The density of states near the Fermi level and maximum shift of a host atom of oxygen interstitials

This table gives calculated values of the density of states near the Fermi level and maximum shift of a host atom for 8 oxygen interstitials. The calculations were carried out with PBE in VASP.

| crystal | crystal structure | defect | DOS within 0.4 eV of the Fermi level (states/eV per atom) | max. shift of a host atom (Å) |
|---|---|---|---|---|
| Ta3Sb | Pm-3n | O interstitial, cell of 33 atoms | 0.5 | 0.2 |
| Sb | R-3m | O interstitial, cell of 33 atoms | 0.2 | 0.5 |
| Ir2P | antifluorite | O interstitial, cell of 25 atoms | 0.4 | 0.0 |
| CoNiSi4 | I4_1/amd | O interstitial, cell of 25 atoms | 0.2 | 0.4 |
| ZrTaC2 | P4/mmm | O interstitial, −1.6% biaxial strain in the (001) plane, cell of 33 atoms | 0.3 | 0.4 |
| Ga2PN | P3m1 | O interstitial, −4.5% biaxial strain in the (0001) plane, cell of 37 atoms | 0.1 | 0.6 |
| Si2GeC | P3m1 | O interstitial, cell of 33 atoms | 0.1 | 0.5 |
| HfWN2 | P-6m2 | O interstitial, cell of 37 atoms | 0.2 | 2.1 |

In this set, the O interstitial in HfWN2 stands at the top in maximum shift of a host atom, with 2.1 Å, and the O interstitial in Ir2P at the bottom, with 0.0 Å. A larger maximum shift of a host atom usually goes together with a lower density of states near the Fermi level in this table. The comparison of the O interstitial in HfWN2 with the O interstitial in Si2GeC runs against this pattern. Although the O interstitial in HfWN2 has a larger maximum shift of a host atom (2.1 Å versus 0.5 Å), its density of states near the Fermi level of 0.2 states/eV per atom is higher than that of the O interstitial in Si2GeC (0.1 states/eV per atom).